Table of density and mean nearest-neighbour distance for crystals of three elements

The table lists the density and mean nearest-neighbour distance of 9 crystals of three elements, calculated with MACE-MPA-0 in MACE 0.3.16. The mean atomic mass column is obtained from the formula, not from the calculations.

```
crystal	structure	density (g/cm³)	mean nearest-neighbour distance (Å)	mean atomic mass (u)
Hg2TeS	R-3m	9.0	2.9063	140
NiCuPt	P3m1	13.4	2.5481	106
NbW3C4	Imm2	13.6	2.1896	87
CeRu2Si2	I4/mmm	7.7	2.5592	80
HfWSi4	F222	8.9	2.5892	79
CrMo5Si2	P-4m2	8.4	2.4884	73
SrZrO3	cubic perovskite	5.1	2.2720	45
AlInO3	cubic perovskite	6.1	2.0219	38
CdSO4	Pmn2_1	4.5	1.6191	35
```

The mean nearest-neighbour distance ranges from 1.6191 Å for CdSO4 to 2.9063 Å for Hg2TeS. On the whole, the mean nearest-neighbour distance is larger where the mean atomic mass is higher. NiCuPt and HfWSi4 go against this: NiCuPt has the higher mean atomic mass (106 u against 79 u), yet its mean nearest-neighbour distance is smaller (2.5481 Å against 2.5892 Å). The tendency also fails for NbW3C4 and CrMo5Si2. Although NbW3C4 has the higher mean atomic mass of the two (87 u, against 73 u for CrMo5Si2), its mean nearest-neighbour distance is smaller: 2.1896 Å as opposed to 2.4884 Å.